## Crystals of three elements: density of states near the Fermi level, density and mean nearest-neighbour distance

Values of density of states near the Fermi level, density and mean nearest-neighbour distance were computed with PBEsol in the unnamed plane-wave code for 10 crystals of three elements. They are listed below. Unlike the other columns, the mean atomic mass is not calculated but taken from the formula.

| crystal | DOS within 0.2 eV of the Fermi level (states/eV per atom) | density (g/cm³) | mean nearest-neighbour distance (Å) | mean atomic mass (u) |
|---|---|---|---|---|
| Zn3BN3 (P4/mmm) | 0.1 | 5.8 | 1.74 | 35.6 |
| BaCu3O4 (Cmmm) | 0.3 | 5.5 | 2.02 | 49.0 |
| VWO4 (I-4m2) | 0.3 | 8.1 | 1.93 | 49.8 |
| V4C3O (Cmmm) | 0.5 | 6.0 | 2.02 | 32.0 |
| SnTeSe (P3m1) | 0.5 | 6.7 | 2.88 | 108.4 |
| Zr4AgAu (P4/mmm) | 0.6 | 9.0 | 2.97 | 111.6 |
| ZnNi3N (Pm-3m) | 0.6 | 8.3 | 2.01 | 51.1 |
| HfMoC (R3m) | 0.6 | 11.4 | 2.15 | 95.5 |
| Mn2Co2N (Cmmm) | 0.7 | 8.1 | 1.88 | 48.3 |
| NiRu6Mo3 (P3m1) | 1.1 | 11.5 | 2.62 | 95.3 |

- There is a tendency for the mean nearest-neighbour distance to be larger in crystals whose mean atomic mass is higher.
- VWO4 has a higher mean atomic mass than V4C3O (49.8 u against 32.0 u), but its mean nearest-neighbour distance is smaller (1.93 Å against 2.02 Å).
- The largest mean nearest-neighbour distance in the table is that of Zr4AgAu, 2.97 Å, and the smallest is that of Zn3BN3, 1.74 Å.